# Films that contain zinc: calculated electron affinity, ionisation energy and minimum direct gap

For 8 films that contain zinc, the electron affinity, ionisation energy and minimum direct gap were calculated in GPAW 26.7.0 at the PBE0@PBE level and are listed below. Relaxation of the crystal structures had been carried out with PBEsol beforehand.

| crystal | crystal structure | film | electron affinity (eV) | ionisation energy (eV) | minimum direct gap (eV) |
|---|---|---|---|---|---|
| Zn2SeS(10-10) | P6_3mc | 16.8 Å | 3.24 | 6.6 | 3.38 |
| ZnS(110) | zinc blende | 15.1 Å | 2.98 | 7.3 | 4.28 |
| Mg3Zn2O5(001) | Immm | 15.0 Å | 2.33 | 6.1 | 3.77 |
| ZnCd2SeS2(100) | I-4m2 | 6.1 Å | 3.39 | 6.6 | 3.23 |
| MgZnSe2(11-20) | P3m1 | 4.1 Å | 2.71 | 7.3 | 4.61 |
| Zn3Hg2TeS4(11-20) | – | 8 Å, Te at the surface | 3.40 | 6.5 | 3.08 |
| Zn2SeO(110) | – | 8 Å, O at the surface | 4.32 | 6.5 | 2.21 |
| ZnCl2(100) | Pna2_1 | 9.6 Å | 3.06 | 8.6 | 5.55 |

The largest electron affinity in the table belongs to Zn2SeO(110) (4.32 eV), the smallest to Mg3Zn2O5(001) (2.33 eV). By and large, minimum direct gap decreases as electron affinity increases across these crystals. Compare ZnCl2(100) with Mg3Zn2O5(001). The electron affinity of ZnCl2(100) is larger (3.06 eV against 2.33 eV), yet its minimum direct gap (5.55 eV) is larger than that of Mg3Zn2O5(001) (3.77 eV).